Calculations with r2SCAN, performed in GPAW, provide the gap between filled and empty levels and maximum atomic spin moment of the 10 zirconium vacancies shown below.

```
crystal    crystal structure                                      defect  gap between filled and empty levels (eV)  max. spin moment of an atom (μB)
ZrHfSe4                    –         Zr vacancy, sheet, cell of 23 atoms                                     0.000                               0.2
Zr3SiO8                P-43m                Zr vacancy, cell of 47 atoms                                     0.950                               0.5
ZrO2                P4_2/nmc                Zr vacancy, cell of 23 atoms                                     1.045                               0.5
Zr3GeO8                I-42m  Zr vacancy (4-fold site), cell of 23 atoms                                     0.956                               0.5
Zr3Sn3N8                R-3m  Zr vacancy (6-fold site), cell of 27 atoms                                     0.000                               0.2
ZrHfO4                Pmn2_1                Zr vacancy, cell of 23 atoms                                     0.638                               0.5
Zr2SiGeO8                I-4  Zr vacancy (site 2 of 2), cell of 23 atoms                                     0.218                               0.5
Mg2Zr3O8              P6_3mc                Zr vacancy, cell of 25 atoms                                     0.722                               0.5
Zr3TiO8                I-42m  Zr vacancy (8-fold site), cell of 23 atoms                                     0.036                               0.5
Zr2HfTiO8              I-42m                Zr vacancy, cell of 23 atoms                                     0.116                               0.5
```

In most cases, a crystal with a larger gap between filled and empty levels than another also has the larger maximum atomic spin moment of the two.